The rows hold 10 crystals of space group P6_3/mmc. Their maximum zone-centre phonon frequency without LO shift, elastic constant C12 and minimum direct gap are calculated values, obtained with PBE in VASP.

```
crystal  max. phonon at Γ, no LO shift (cm⁻¹)  C12 (GPa)  minimum direct gap (eV)
CsLiS                                   321.1      13.29                    2.277
AlAuSe2                                 372.1      28.59                    1.113
SrGa2P2                                 302.8      29.65                    0.328
InCuO2                                  677.6      68.30                    0.600
Li3Sb                                   415.3      15.73                    1.824
LiBeAs                                  605.6      49.38                    1.843
K3Sb                                    128.2      10.39                    0.396
ScN                                     495.6     159.60                    1.162
LiGaC                                   636.3     139.82                    1.479
ScInO3                                  612.4     156.93                    2.196
```

Crystals with a higher maximum zone-centre phonon frequency without LO shift tend to have a higher elastic constant C12. One exception is InCuO2. Its maximum zone-centre phonon frequency without LO shift is higher than that of ScN, 677.6 cm⁻¹ against 495.6 cm⁻¹. Yet its elastic constant C12 is lower, 68.30 GPa against 159.60 GPa.